The table lists lattice parameter a and maximum zone-centre phonon frequency without LO shift for 10 crystals of space group Pn-3m that contain oxygen. All values were calculated with MACE-MPA-0 in MACE 0.3.16.

```
crystal,a (Å),"max. phonon at Γ, no LO shift (cm⁻¹)"
Rb3LiO2,6.601,300.4
K3LiO2,6.240,318.3
LiAg3O2,5.646,311.2
Hg2O,5.297,259.2
In2O,5.109,235.8
LiCu3O2,5.085,344.1
Na2O,5.023,435.9
Ag2O,4.834,479.4
Cu2O,4.292,595.4
Li2O,4.241,718.7
```

The maximum zone-centre phonon frequency without LO shift ranges from 235.8 cm⁻¹ for In2O to 718.7 cm⁻¹ for Li2O. As a rule, where the lattice parameter a is larger, the maximum zone-centre phonon frequency without LO shift is lower.

Against the trend, K3LiO2 has a larger lattice parameter a than In2O, 6.240 Å against 5.109 Å, and a maximum zone-centre phonon frequency without LO shift that is higher, 318.3 cm⁻¹ against 235.8 cm⁻¹. In2O and Na2O have nearly the same lattice parameter a, 5.109 Å and 5.023 Å. Their maximum zone-centre phonon frequency without LO shift differs clearly: 235.8 cm⁻¹ against 435.9 cm⁻¹.